For 11 point defects in crystals that contain silicon we have calculated the distance to the site's neighbours, maximum gap near the Fermi level and change in volume per atom with GFN1-xTB, using tblite, and the results are collected in the following table.

```
crystal  crystal structure                                                                 defect  mean distance to neighbours (Å)  max. gap near the Fermi level (eV)  change in volume (%)
SiGe4                 R-3m                                             As-doped, cell of 30 atoms                           2.5529                                0.24                 -0.07
SiGe2C3                 Cm                                             In-doped, cell of 36 atoms                           2.3021                                0.46                  0.56
Si2Ge                P-3m1                                             As-doped, cell of 24 atoms                           2.5051                                0.49                 -0.91
SiGe5C6               P31m                                                                 20% Al                           2.0745                                0.53                  1.29
TiSi5C6               P3m1                                             Sb-doped, cell of 48 atoms                           2.1018                                0.66                  0.56
TiSi4C5                R3m                                              P-doped, cell of 40 atoms                           1.8835                                0.88                 -0.82
Si3PbC4               P3m1                                             Ta-doped, cell of 32 atoms                           2.1381                                0.89                 -1.54
Si4GeC5               P3m1                                             Sb-doped, cell of 40 atoms                           2.2163                                1.32                  1.38
SiC5                  P3m1  Al-doped, +0.75% biaxial strain in the (0001) plane, cell of 54 atoms                           1.8935                                1.36                  1.74
Si5SnC6                 R3                                              N-doped, cell of 24 atoms                           1.9764                                2.44                 -0.19
SiC7                 P-42m     B-doped, +0.8% biaxial strain in the (001) plane, cell of 32 atoms                           1.7279                                3.74                  0.54
```

We can see a general tendency here: where the distance to the site's neighbours is larger, the maximum gap near the Fermi level is mostly smaller. The tendency does not hold for Sb-doped Si4GeC5 and SiGe5C6 with 20% Al. With a larger distance to the site's neighbours (2.2163 Å against 2.0745 Å), Sb-doped Si4GeC5 still has a larger maximum gap near the Fermi level (1.32 eV against 0.53 eV). Another case of this kind is N-doped Si5SnC6 set beside P-doped TiSi4C5: the distance to the site's neighbours of N-doped Si5SnC6 is larger (1.9764 Å versus 1.8835 Å), whereas its maximum gap near the Fermi level is larger, 2.44 eV against 0.88 eV for P-doped TiSi4C5.